### Volume per atom, shear modulus and bulk modulus of crystals of space group Pm

For 9 crystals of space group Pm, this entry gives volume per atom, shear modulus and bulk modulus as obtained from MACE-MPA-0 calculations in MACE 0.3.16.

```json
[
  {"crystal": "Ge6SnPb", "volume per atom (Å³)": 26.9, "shear modulus (GPa)": 23.30, "bulk modulus (GPa)": 53.05},
  {"crystal": "TiSbTe2Se2", "volume per atom (Å³)": 30.8, "shear modulus (GPa)": 7.47, "bulk modulus (GPa)": 13.74},
  {"crystal": "Zn3Ag3Sn2", "volume per atom (Å³)": 19.6, "shear modulus (GPa)": 10.64, "bulk modulus (GPa)": 51.85},
  {"crystal": "AlCu3Ag3Sn", "volume per atom (Å³)": 16.0, "shear modulus (GPa)": 21.86, "bulk modulus (GPa)": 89.85},
  {"crystal": "SiGeSn4N8", "volume per atom (Å³)": 15.1, "shear modulus (GPa)": 38.58, "bulk modulus (GPa)": 139.44},
  {"crystal": "PdPt2IrSi4", "volume per atom (Å³)": 14.9, "shear modulus (GPa)": 75.92, "bulk modulus (GPa)": 187.21},
  {"crystal": "W2Mo2Si5Ge3", "volume per atom (Å³)": 14.2, "shear modulus (GPa)": 165.14, "bulk modulus (GPa)": 226.25},
  {"crystal": "Cu2Ag10Sn3Sb", "volume per atom (Å³)": 18.8, "shear modulus (GPa)": 15.92, "bulk modulus (GPa)": 68.90},
  {"crystal": "Al5InP4N2", "volume per atom (Å³)": 17.7, "shear modulus (GPa)": 42.34, "bulk modulus (GPa)": 98.10}
]
```

A larger volume per atom goes, on the whole, with a lower bulk modulus. Ge6SnPb runs against this tendency: its volume per atom of 26.9 Å³ is larger than that of Zn3Ag3Sn2 (19.6 Å³), yet its bulk modulus, 53.05 GPa, is higher than the 51.85 GPa of Zn3Ag3Sn2. Whether each of these crystals can actually be made is not shown by such calculations. Some of them exist only on paper.